Computed minimum optical phonon frequency, formation energy and mean nearest-neighbour distance of selected crystals of space group I-42d

The table below lists the minimum optical phonon frequency, formation energy and mean nearest-neighbour distance of 17 crystals of space group I-42d, calculated with MACE-MPA-0 in MACE.

| crystal | min. optical phonon at Γ (cm⁻¹) | formation energy (eV/atom) | mean nearest-neighbour distance (Å) |
|---|---|---|---|
| BeGeN2 | 256 | −0.680 | 1.81 |
| MgTiN2 | 252 | −1.287 | 1.98 |
| Al2CO | 246 | −1.323 | 1.94 |
| CaBeO2 | 131 | −2.806 | 1.84 |
| SiO2 | 120 | −2.983 | 1.63 |
| WSiC2 | 104 | 0.273 | 1.93 |
| GaCuS2 | 80 | −0.592 | 2.32 |
| GaCuSe2 | 64 | −0.495 | 2.44 |
| InCuSe2 | 56 | −0.449 | 2.50 |
| KInSe2 | 46 | −0.896 | 2.79 |
| AgGaS2 | 42 | −0.525 | 2.38 |
| GaAgO2 | 33 | −1.309 | 2.01 |
| AgInTe2 | 29 | −0.323 | 2.83 |
| InAgSe2 | 28 | −0.439 | 2.66 |
| GaAgSe2 | 27 | −0.471 | 2.52 |
| AlAgSe2 | 23 | −0.632 | 2.49 |
| GaAuS2 | −28 | −0.367 | 2.38 |

Among these crystals, BeGeN2 has the highest minimum optical phonon frequency, at 256 cm⁻¹, and GaAuS2 the lowest, at −28 cm⁻¹. In general, the mean nearest-neighbour distance tends to be smaller where the minimum optical phonon frequency is higher, though not in every case.

For KInSe2 (minimum optical phonon frequency 46 cm⁻¹, mean nearest-neighbour distance 2.79 Å) and GaAuS2 (minimum optical phonon frequency −28 cm⁻¹, mean nearest-neighbour distance 2.38 Å), the tendency fails: the higher minimum optical phonon frequency belongs to KInSe2, yet its mean nearest-neighbour distance is larger. A further case of this kind is GaCuSe2 compared with GaAgO2. Although GaCuSe2 has the higher minimum optical phonon frequency of the two, at 64 cm⁻¹ against 33 cm⁻¹, its mean nearest-neighbour distance is larger, at 2.44 Å against 2.01 Å. In the table of phonon frequencies, a negative value stands for an imaginary frequency. It indicates that the structure is not stable in this form.